## Calculated band gap and effective hole mass of crystals of three elements

The table lists the band gap and effective hole mass of 12 crystals of three elements, calculated with optB86b-vdW in VASP. The crystal structures were relaxed beforehand with r2SCAN.

| crystal | structure | band gap (eV) | hole mass (mₑ) |
|---|---|---|---|
| Tl4SeS3 | Fmm2 | 0.44 | 0.542 |
| ScAlN2 | Cm | 0.78 | 0.483 |
| Sc3AlN4 | Pm | 0.99 | 0.415 |
| Zn5TeS4 | I-4m2 | 1.02 | 0.464 |
| TiSi3O8 | P2/m | 1.18 | 1.595 |
| NaLiS2 | P6_3/mmc | 1.34 | 0.954 |
| Si7SnC8 | Pm | 1.58 | 0.662 |
| HfSnO4 | R-3m | 2.39 | 1.125 |
| ZrHfO4 | R-3m | 3.46 | 0.719 |
| ScAlO3 | Imma | 3.49 | 1.295 |
| LaScO3 | P3m1 | 3.51 | 2.002 |
| MgB2H8 | P4_2nm | 5.39 | 1.961 |

No crystal in the table has an effective hole mass above that of LaScO3, which is 2.002 mₑ, and none has one below that of Sc3AlN4, which is 0.415 mₑ. Crystals with a larger effective hole mass tend to have a larger band gap as well, though not without exception. Not every pair follows the tendency. TiSi3O8 has the larger effective hole mass (1.595 mₑ, compared with 0.719 mₑ for ZrHfO4), yet its band gap is smaller (1.18 eV, compared with 3.46 eV). Likewise, the tendency does not hold for Tl4SeS3 and Sc3AlN4. Tl4SeS3 has the larger effective hole mass of the two (0.542 mₑ, while Sc3AlN4 has 0.415 mₑ), and yet its band gap (0.44 eV) is smaller than that of Sc3AlN4 (0.99 eV). Averaged over the 5 crystals that contain oxygen, the effective hole mass comes to 1.347 mₑ, compared with 0.783 mₑ for the rest.